# The volume per atom and formation energy of crystals of three elements

For this report, the volume per atom and formation energy of 18 crystals of three elements were calculated with MACE-MPA-0 using MACE 0.3.16, and the results are collected in the following table.

| crystal | volume per atom (Å³) | formation energy (eV/atom) |
|---|---|---|
| MnCrB8 (C2/m) | 7.46 | −0.292 |
| VZn4N4 (P-43m) | 11.87 | −0.039 |
| Ni4Cu5Pt (P4/mmm) | 11.92 | 0.041 |
| Lu2Si2O7 (C2/m) | 12.73 | −3.456 |
| MgNi2P (Pnma) | 12.95 | −0.572 |
| Ni2AgGe (Heusler) | 13.36 | 0.004 |
| Cu2PtRh (I-4m2) | 13.53 | −0.023 |
| Hf3SnO8 (I2_12_12_1) | 14.22 | −3.214 |
| SrPbO3 (I4/mcm) | 15.30 | −1.859 |
| LaYO3 (Pnma) | 15.52 | −3.629 |
| VMoAs2 (P-3m1) | 15.64 | −0.326 |
| TiAlAg2 (P4/mmm) | 16.76 | −0.033 |
| Ba3Au2O6 (I4/mmm) | 17.57 | −1.571 |
| Hf2PbC (P6_3/mmc) | 17.87 | −0.683 |
| CuAg5Sn2 (Pmm2) | 18.63 | 0.015 |
| SmRuSi (P4/nmm) | 20.17 | −0.801 |
| Si5Ge6Pb (P3m1) | 23.29 | 0.102 |
| SnPb3Te4 (Pm-3m) | 34.75 | −0.399 |

For these crystals, the volume per atom and the formation energy vary without any clear connection to each other.